# A table of surface energy and band gap for films with (100) faces that contain magnesium

Here we look at 6 films with (100) faces that contain magnesium. Their surface energy and band gap, as listed below, are results of calculations with PBE, performed in FLEUR.

| crystal | crystal structure | film | surface energy (J/m²) | band gap (eV) |
|---|---|---|---|---|
| MgH2(100) | rutile | 13.5 Å | 0.543 | 3.4 |
| CaMgH4(100) | P2_1/m | 17.3 Å | 0.708 | 2.5 |
| MgZn(100) | Pmmn | 9.3 Å | 0.643 | 0.0 |
| Li3Mg2(100) | C2/m | 14.4 Å | 0.777 | 0.0 |
| Mg2ZnO3(100) | C2/m | 6.4 Å | 0.744 | 2.3 |
| MgZnF4(100) | Cmmm | 16.8 Å | 0.449 | 4.3 |

There is a general tendency for the band gap to be smaller where the surface energy is higher. The trend does not hold for Mg2ZnO3(100) and MgZn(100). Although the surface energy of Mg2ZnO3(100) is higher (0.744 J/m² compared with 0.643 J/m²), its band gap of 2.3 eV is larger than the 0.0 eV of MgZn(100).